I ran MACE-MPA-0 calculations in MACE 0.3.16 for 12 crystals that contain lead, and the table collects their Young's modulus, maximum zone-centre phonon frequency without LO shift, transverse speed of sound and elastic constant C11.

<table>
<tr><th>crystal</th><th>Young's modulus (GPa)</th><th>max. phonon at Γ, no LO shift (cm⁻¹)</th><th>transverse speed of sound (km/s)</th><th>C11 (GPa)</th></tr>
<tr><td>BaGe2PbO6 (Fm-3m)</td><td>228.2</td><td>624</td><td>3.385</td><td>225.95</td></tr>
<tr><td>Sr2HfPbO6 (Fm-3m)</td><td>190.6</td><td>775</td><td>3.187</td><td>271.28</td></tr>
<tr><td>SnPbO3 (cubic perovskite)</td><td>195.3</td><td>624</td><td>2.931</td><td>258.24</td></tr>
<tr><td>VPbB2O6 (R-3)</td><td>104.3</td><td>1082</td><td>2.708</td><td>221.41</td></tr>
<tr><td>SrRu2PbO6 (Fm-3m)</td><td>135.1</td><td>644</td><td>2.537</td><td>217.00</td></tr>
<tr><td>SnPb3O6 (R-3)</td><td>124.9</td><td>616</td><td>2.304</td><td>180.15</td></tr>
<tr><td>Ba4PbO5 (I4/m)</td><td>87.8</td><td>276</td><td>2.279</td><td>119.55</td></tr>
<tr><td>ZrNbPb2O6 (I4mm)</td><td>76.8</td><td>699</td><td>1.891</td><td>171.96</td></tr>
<tr><td>NdAuPb (P6_3mc)</td><td>87.0</td><td>126</td><td>1.722</td><td>131.75</td></tr>
<tr><td>Li6PtPb2 (P-62m)</td><td>35.1</td><td>325</td><td>1.448</td><td>54.36</td></tr>
<tr><td>SnPb3O (Pm-3m)</td><td>47.7</td><td>85</td><td>1.341</td><td>98.33</td></tr>
<tr><td>PtSnPbC (P3m1)</td><td>46.1</td><td>492</td><td>1.274</td><td>85.91</td></tr>
</table>

The highest transverse speed of sound in the table belongs to BaGe2PbO6 (3.385 km/s), the lowest to PtSnPbC (1.274 km/s). Crystals with a higher Young's modulus mostly have a higher transverse speed of sound as well, though not in every case. One case against the trend: for SnPbO3 the Young's modulus is 195.3 GPa and the transverse speed of sound is 2.931 km/s, for Sr2HfPbO6 the Young's modulus is 190.6 GPa and the transverse speed of sound is 3.187 km/s. The higher Young's modulus here comes with the lower transverse speed of sound. Of the entries, 9 contain oxygen. Their mean transverse speed of sound is 2.507 km/s, while the other crystals come to 1.481 km/s.